**Tabulated degree of spin polarisation near the Fermi level, mean nearest-neighbour distance and maximum atomic spin moment of crystals of space group P2/m that contain nickel**

This table collects the degree of spin polarisation near the Fermi level, mean nearest-neighbour distance and maximum atomic spin moment of 8 crystals of space group P2/m that contain nickel. Each value was calculated in the unnamed code with PBEsol.

```
crystal	degree of spin polarisation (%)	mean nearest-neighbour distance (Å)	max. spin moment of an atom (μB)
MnFe4Ni5	12.2	2.455	2.52
Fe5Co2Ni3	36.0	2.472	2.52
Fe5CoNi4	30.8	2.461	2.51
Co3Ni4Pd	73.2	2.425	1.76
Co3Ni4Pt	70.7	2.433	1.74
Co3Ni4Cu	72.4	2.424	1.70
AlCo3Ni4	66.2	2.415	1.47
FeNiP4	21.6	2.207	0.57
```

The largest mean nearest-neighbour distance in the table belongs to Fe5Co2Ni3 (2.472 Å), the smallest to FeNiP4 (2.207 Å). For most pairs of crystals, the one with the larger mean nearest-neighbour distance also has the larger maximum atomic spin moment. The trend does not hold for Fe5CoNi4 and MnFe4Ni5. Although the mean nearest-neighbour distance of Fe5CoNi4 is larger, at 2.461 Å compared with 2.455 Å, its maximum atomic spin moment is smaller: 2.51 μB against 2.52 μB.